Here 11 point defects in crystals that contain nitrogen are set out with their defect formation energy, outward shift of the neighbours and maximum shift of a host atom. None of these figures is measured: each was computed with PBEsol in VASP.

| crystal | crystal structure | defect | defect formation energy (eV) | mean outward shift of neighbours (Å) | max. shift of a host atom (Å) |
|---|---|---|---|---|---|
| YSc2InN4 | P2/m | Sc-on-Y antisite, cell of 32 atoms | -0.362 | -0.066 | 0.069 |
| TaNb2N3 | P-62m | Nb-on-Ta antisite, cell of 36 atoms | -0.016 | 0.009 | 0.009 |
| Mg4HfN4 | P-43m | Hf-on-Mg antisite (site 1 of 2), cell of 36 atoms | 1.096 | -0.033 | 0.112 |
| ScGaInN3 | P3m1 | N vacancy (next to 3 In and 3 Sc), cell of 23 atoms | 2.782 | -0.001 | 0.072 |
| ZrTiN2 | P4/mmm | N vacancy (next to 4 Ti and 2 Zr), cell of 31 atoms | 2.827 | 0.120 | 0.157 |
| Ti4BS2N | P-3m1 | Ti vacancy (6-fold site), cell of 31 atoms | 5.613 | -0.031 | 0.062 |
| GaInN2 | P3m1 | In vacancy (site 1 of 2), cell of 31 atoms | 6.370 | 0.092 | 0.095 |
| Al4Ga2PN5 | P3m1 | Al vacancy (site 3 of 4), cell of 35 atoms | 6.666 | 0.359 | 0.575 |
| AlIn2N3 | P3m1 | Al vacancy (site 2 of 2), cell of 35 atoms | 8.063 | 0.523 | 0.598 |
| Sc3AlN4 | C2/m | Sc vacancy (site 2 of 3), cell of 47 atoms | 9.219 | 0.112 | 0.141 |
| Si2GeN4 | Imma | Si vacancy (6-fold site), cell of 27 atoms | 9.222 | 0.184 | 0.265 |

As a general tendency, where the defect formation energy is higher, the outward shift of the neighbours is larger too. Compare the Ti vacancy in Ti4BS2N with the Nb-on-Ta antisite in TaNb2N3: the Ti vacancy in Ti4BS2N has the higher defect formation energy, 5.613 eV as against -0.016 eV, and yet its outward shift of the neighbours (-0.031 Å) is smaller than that of the Nb-on-Ta antisite in TaNb2N3 (0.009 Å). Likewise, the In vacancy in GaInN2 has a higher defect formation energy than the N vacancy in ZrTiN2 (6.370 eV and 2.827 eV respectively), while its outward shift of the neighbours is smaller (0.092 Å and 0.120 Å). The highest defect formation energy in the table belongs to the Si vacancy in Si2GeN4, at 9.222 eV, and the lowest to the Sc-on-Y antisite in YSc2InN4, at -0.362 eV. Taking the 3 crystals that contain aluminium on their own, we find a mean defect formation energy of 7.983 eV. For the remainder the mean is 3.442 eV.